**Computed values of density, effective electron mass and volume per atom: crystals that contain zinc**

Calculations with LDA in CP2K 2026.2 gave the density, effective electron mass and volume per atom shown here for 15 crystals that contain zinc.

| crystal | structure | density (g/cm³) | electron mass (mₑ) | volume per atom (Å³) |
|---|---|---|---|---|
| Mg4ZnO5 | I4/mmm | 4.334 | 0.34 | 9.30 |
| Zn3Br4F2 | I4/mmm | 4.439 | 0.26 | 23.02 |
| MgZnO2 | Cm | 4.341 | 0.25 | 11.64 |
| MgZn3O4 | P3m1 | 5.099 | 0.20 | 11.58 |
| MgZn2CdO4 | C2 | 5.248 | 0.18 | 13.11 |
| ZnO | wurtzite | 5.867 | 0.14 | 11.52 |
| Zn2SeS | Cm | 4.963 | 0.13 | 20.22 |
| ZnCd7S8 | P3m1 | 4.859 | 0.11 | 23.68 |
| Zn5TeSe2S2 | I-4m2 | 5.216 | 0.11 | 21.54 |
| Zn3CdHgS5 | R3m | 5.320 | 0.11 | 20.90 |
| Zn5Te2Se2S | Imm2 | 5.512 | 0.10 | 23.26 |
| ZnCd2HgS4 | Pm | 5.603 | 0.08 | 22.93 |
| ZnSe | P6_422 | 6.081 | 0.07 | 19.71 |
| ZnCd3Te4 | P3m1 | 5.927 | 0.06 | 31.98 |
| ZnCd3Te2Se2 | Cm | 5.888 | 0.05 | 28.76 |

The effective electron mass is largest for Mg4ZnO5 (0.34 mₑ) and smallest for ZnCd3Te2Se2 (0.05 mₑ). A higher density mostly goes with a smaller effective electron mass in this set.

The tendency does not hold in every case. Compare MgZn2CdO4 and ZnCd7S8: the former has the higher density (5.248 g/cm³ against 4.859 g/cm³), but its effective electron mass is larger (0.18 mₑ against 0.11 mₑ). The 4 crystals that contain magnesium have a mean effective electron mass of 0.24 mₑ, the remaining ones a mean of 0.11 mₑ. Calculations of this kind do not show whether all of these crystals can be made. Some exist only on paper.